Calculated effective electron mass and band gap for crystals that contain scandium

We calculated the effective electron mass and band gap of 9 crystals that contain scandium with vdW-DF-cx, using SIESTA. The results are summarized in the table. All geometries had been relaxed with PBE prior to the calculations reported here.

| crystal | structure | electron mass (mₑ) | band gap (eV) |
|---|---|---|---|
| ScAl2GaB2N6 | Cm | 1.68 | 2.1 |
| ScInN2 | R-3m | 0.39 | 1.0 |
| Sc2AlGaB2N6 | Cm | 2.63 | 2.1 |
| Sc2Al2InN5 | Cm | 0.54 | 1.6 |
| CaSc2Si2O8 | P-3c1 | 0.52 | 4.7 |
| Sc5InN6 | Cmmm | 0.27 | 0.4 |
| ScIn2N3 | Cc | 0.27 | 1.3 |
| Sc3GaB2N6 | Cm | 1.55 | 1.7 |
| Sc5AlN6 | P31m | 0.46 | 0.7 |

As a rule, the effective electron mass is larger where the band gap is larger, though the trend is not strict. For CaSc2Si2O8 and Sc3GaB2N6, the relation is reversed. The band gap of CaSc2Si2O8 is larger (4.7 eV against 1.7 eV), but its effective electron mass is smaller (0.52 mₑ against 1.55 mₑ). The 4 crystals that contain indium have a mean band gap of 1.1 eV, while the others have a mean of 2.3 eV. The band gap is largest for CaSc2Si2O8 and smallest for Sc5InN6, with values of 4.7 eV and 0.4 eV.